### Computed density and volume per atom of crystals that contain antimony

The density and volume per atom in the following table were computed in Quantum ESPRESSO with PW91, for 7 crystals that contain antimony. The mean atomic mass is given by the formula alone, so it is not a calculated result.

```
crystal  structure  density (g/cm³)  mean atomic mass (u)  volume per atom (Å³)
YSb      rock salt              5.9                 105.3                 29.77
LiCuSb      P6_3mc              5.8                  64.1                 18.26
Sb2AsN       P-4m2              5.5                  83.1                 25.07
InSb      wurtzite              5.4                 118.3                 36.25
LiZnSb      P6_3mc              5.2                  64.7                 20.60
LiBeSb      P6_3mc              4.5                  45.9                 17.01
AlSb      wurtzite              4.1                  74.4                 30.02
```

There is a general tendency for the volume per atom and the mean atomic mass to rise together, though not in every case. This does not hold for AlSb and YSb. Although AlSb has a larger volume per atom, 30.02 Å³ against 29.77 Å³, its mean atomic mass of 74.4 u is lower than the 105.3 u of YSb. For the 3 crystals that contain lithium, the average volume per atom is 18.62 Å³. For all the others it is 30.28 Å³. InSb has the largest volume per atom in the table, 36.25 Å³, and LiBeSb the smallest, 17.01 Å³.